## Volume per atom, elastic constant C13 and elastic constant C33 across crystals of space group P-3m1

Below are 6 crystals of space group P-3m1. For each, volume per atom, elastic constant C13 and elastic constant C33 were computed with r2SCAN+D3(BJ) in VASP.

| crystal | volume per atom (Å³) | C13 (GPa) | C33 (GPa) |
|---|---|---|---|
| Zr2SeS3 | 23.5 | 8 | 37.59 |
| Rb2GeF6 | 15.3 | 20 | 50.39 |
| ZrSeS | 24.0 | 9 | 38.69 |
| K2GeF6 | 13.7 | 21 | 62.82 |
| HfSeS | 23.6 | 8 | 37.62 |
| Zr3SiS8 | 21.6 | 12 | 34.30 |

Sort the rows by elastic constant C13, and the volume per atom mostly falls. Compare ZrSeS with Zr2SeS3. The elastic constant C13 is 9 GPa for ZrSeS and 8 GPa for Zr2SeS3. The volume per atom is 24.0 Å³ and 23.5 Å³. So ZrSeS has the higher elastic constant C13 and yet the larger volume per atom.

The crystals that contain selenium, 3 of them, have a mean volume per atom of 23.7 Å³. For those that do not, it is 16.9 Å³. The largest volume per atom belongs to ZrSeS (24.0 Å³), and the smallest volume per atom to K2GeF6 (13.7 Å³).